Minimum direct gaps of crystals that contain boron

MS2 calculations in GPAW 26.7.0 supplied the minimum direct gaps of the 11 crystals that contain boron in the following table. The structures used here come from an earlier relaxation carried out with PBE. The mean atomic mass is fixed by the composition and is not an outcome of the calculations.

| crystal | structure | mean atomic mass (u) | minimum direct gap (eV) |
|---|---|---|---|
| AlGaBAs3 | P3m1 | 55 | 0.4 |
| GaBSbAs | R3m | 69 | 1.1 |
| Al2BAs2P | Imm2 | 41 | 1.1 |
| AlB2SbP2 | P3m1 | 39 | 1.4 |
| B2PN | R3m | 17 | 1.8 |
| B3SbAsP | P3m1 | 43 | 1.9 |
| AlB2AsP2 | P3m1 | 31 | 2.1 |
| AlGa2BN4 | Cm | 29 | 2.8 |
| AlGaBN3 | P3m1 | 25 | 3.4 |
| AlBN2 | P3m1 | 16 | 5.3 |
| BN | wurtzite | 12 | 9.0 |

No crystal in the table exceeds BN in minimum direct gap (9.0 eV), and none falls below AlGaBAs3 (0.4 eV). On the whole, the minimum direct gap is smaller where the mean atomic mass is higher. B3SbAsP and AlB2SbP2 do not fit the pattern. With 43 u, B3SbAsP has a higher mean atomic mass than AlB2SbP2 with 39 u, yet the minimum direct gap of B3SbAsP (1.9 eV) is larger than that of AlB2SbP2 (1.4 eV). AlB2AsP2 and B2PN likewise depart from the tendency. With 31 u against 17 u, AlB2AsP2 has the higher mean atomic mass, but its minimum direct gap (2.1 eV) is larger than that of B2PN (1.8 eV).